### Table of density of states near the Fermi level and work function for films with (110) faces

Below are the density of states near the Fermi level and work function of 16 films with (110) faces. They were calculated with LDA. The program was SIESTA. All structures had already been relaxed with r2SCAN. This is a different method from the one used for the values.

```
crystal,crystal structure,film,DOS within 0.2 eV of the Fermi level (states/eV per atom),work function (eV)
Nb8Au(110),I4/mmm,13.7 Å,1.163,4.293
Nb2PtRu(110),P4/mmm,6.0 Å,1.065,4.492
ScAg(110),CsCl type,12.0 Å,1.006,3.278
CoNiSiGe(110),Pmm2,4.4 Å,0.976,4.962
RuMoSi(110),half-Heusler,4.1 Å,0.944,4.476
TaAlCo2(110),Heusler,8.3 Å,0.908,4.573
TiAlRu2(110),P4/mmm,6.4 Å,0.879,4.626
TiRu(110),CsCl type,6.5 Å,0.774,4.512
NiH(110),rock salt,6.5 Å,0.668,4.316
NiIrSiGe(110),Pmm2,4.5 Å,0.630,5.082
TiTaSi4(110),F222,8.3 Å,0.560,4.183
HfTaB2(110),P4/mmm,4.7 Å,0.555,4.928
ZrAu2(110),I4/mmm,12.5 Å,0.541,4.487
NiPdSi2(110),Pmm2,9.1 Å,0.261,4.892
Si3C(110),Imm2,9.7 Å,0.161,4.646
Y4HfN5(110),I4/m,21.3 Å,0.152,1.323
```

The highest density of states near the Fermi level belongs to Nb8Au(110). The lowest density of states near the Fermi level belongs to Y4HfN5(110). Sorting these crystals by work function gives no clear pattern in the density of states near the Fermi level. The 4 crystals that contain ruthenium have a mean density of states near the Fermi level of 0.915 states/eV per atom. The remaining crystals have a mean of 0.632 states/eV per atom. Nb8Au(110) and NiH(110) have nearly the same work function, 4.293 eV and 4.316 eV. Their density of states near the Fermi level differs clearly, with 1.163 states/eV per atom against 0.668 states/eV per atom.